## Calculated degree of spin polarisation near the Fermi level, net spin moment per atom and Fermi velocity for crystals with the Heusler structure

This table lists the degree of spin polarisation near the Fermi level, net spin moment per atom and Fermi velocity of 7 crystals with the Heusler structure. All values were calculated with rSCAN in VASP.

```
crystal  degree of spin polarisation (%)  net moment per atom (μB)  mean Fermi velocity (×10⁵ m/s)
MnInCo2                             56.9                     1.431                            2.92
CoAu2Sn                             51.1                     0.523                            5.12
MnNi2Sb                             15.4                     1.073                            4.87
MnCo2Sn                             27.3                     1.293                            5.16
CoNi2Sn                             69.3                     0.483                            1.95
MnPd2Sb                              9.8                     1.123                            6.67
MnCo2Pb                             13.7                     1.359                            4.29
```

MnPd2Sb has the highest Fermi velocity in the table, at 6.67 ×10⁵ m/s. CoNi2Sn has the lowest Fermi velocity, at 1.95 ×10⁵ m/s. In most cases a higher degree of spin polarisation near the Fermi level goes with a lower Fermi velocity. Take CoAu2Sn and MnCo2Pb. The degree of spin polarisation near the Fermi level of CoAu2Sn is higher, 51.1 % against 13.7 %. But its Fermi velocity is higher, 5.12 ×10⁵ m/s against 4.29 ×10⁵ m/s.